Calculated minimum direct gaps for crystals that contain yttrium

Calculations with rSCAN in Quantum ESPRESSO 7.5 gave the minimum direct gaps listed here. The table holds 14 crystals that contain yttrium. Geometry: relaxed with r2SCAN before the calculations shown here. Unlike the other columns, the mean atomic mass is not computed. The formula gives it.

\begin{tabular}{lrr}
\hline
crystal & minimum direct gap (eV) & mean atomic mass (u) \\
\hline
YTaO4 (Cmmm) & 2.93 & 55.6 \\
YAlO3 (P6\_3/mmc) & 4.59 & 32.8 \\
Y3CCl5 (P-62m) & 1.32 & 50.7 \\
Y2Si2O7 (C2/m) & 5.36 & 31.5 \\
Y3CF5 (P-62m) & 1.62 & 41.5 \\
Y2S3 (P-3m1) & 2.52 & 54.8 \\
YCl3 (P6\_3/m) & 4.51 & 48.8 \\
YScAl2N4 (Cm) & 2.18 & 30.5 \\
YOF (P4/nmm) & 5.70 & 41.3 \\
Y2Br3N (Ibam) & 3.46 & 71.9 \\
YTi2AuO6 (Pmn2\_1) & 1.60 & 47.8 \\
YTi2CuO6 (Pmn2\_1) & 1.03 & 34.4 \\
YNbO4 (Cmmm) & 2.88 & 41.0 \\
YSc4N5 (I4/m) & 1.03 & 33.9 \\
\hline
\end{tabular}

YOF and YNbO4 have nearly the same mean atomic mass: 41.3 u and 41.0 u. Their minimum direct gap differs clearly: 5.70 eV against 2.88 eV. Is minimum direct gap related to mean atomic mass in this table? Not in any clear way.